Table 1 gives calculated values of maximum atomic spin moments for 8 crystals that contain oxygen. The calculations used LDA and were run in FLEUR MaX-R8.1. The atomic positions and cell shapes had been optimised with PBEsol in advance. The mean atomic mass is not a calculated result. It follows directly from the chemical formula.

```
crystal     structure  max. spin moment of an atom (μB)  mean atomic mass (u)
MgMn4O8          R-3m                             2.267                    29
Ba2MnWO6        Fm-3m                             4.156                    61
BaSrLaRuO6         R3                             1.697                    56
TiFe2PbO6          R3                             3.422                    46
Sr2ZrRuO6        I4/m                             1.178                    46
LaNdCuO4         I4mm                             2.743                    59
TiMnO3            R-3                             4.052                    30
Sr2LaRuO6         R-3                             1.714                    51
```

- Across the table, the maximum atomic spin moment is largest for Ba2MnWO6 and smallest for Sr2ZrRuO6. The two values are 4.156 μB and 1.178 μB.
- The mean atomic mass and the maximum atomic spin moment do not appear to be related in any clear way in these data.
- Crystals that contain strontium number 3 in this table. Their mean maximum atomic spin moment is 1.530 μB, compared with 3.328 μB for the others.